Below are surface energy, ionisation energy, electron affinity and mean nearest-neighbour distance of 6 films that contain indium, calculated with PBEsol using the unnamed code.

```
crystal            crystal structure   film  surface energy (J/m²)  ionisation energy (eV)  electron affinity (eV)  mean nearest-neighbour distance (Å)
La2ScInO6(010)                P2_1/c  8.5 Å                   1.19                    5.66                    2.99                               2.1340
In4AsP3(11-20)                   R3m  4.2 Å                   0.53                    5.32                    3.66                               2.5002
AlInSbAs(11-20)                 P3m1  8.6 Å                   0.51                    5.08                    3.91                               2.5376
Ga4InP5(11-20)                   R3m  7.8 Å                   0.78                    5.35                    4.17                               2.3505
Li2InSbSe4(100)                I-4m2  5.6 Å                   0.18                    4.87                    4.28                               2.6236
Ga2In2AsN3(11-20)                R3m  8.9 Å                   0.79                    4.71                    4.62                               2.0273
```

A higher ionisation energy usually goes with a smaller electron affinity. One exception is Ga4InP5(11-20). Its ionisation energy is higher than that of In4AsP3(11-20) (5.35 eV vs 5.32 eV), but its electron affinity is larger (4.17 eV vs 3.66 eV). La2ScInO6(010) has the highest ionisation energy (5.66 eV), Ga2In2AsN3(11-20) the lowest (4.71 eV).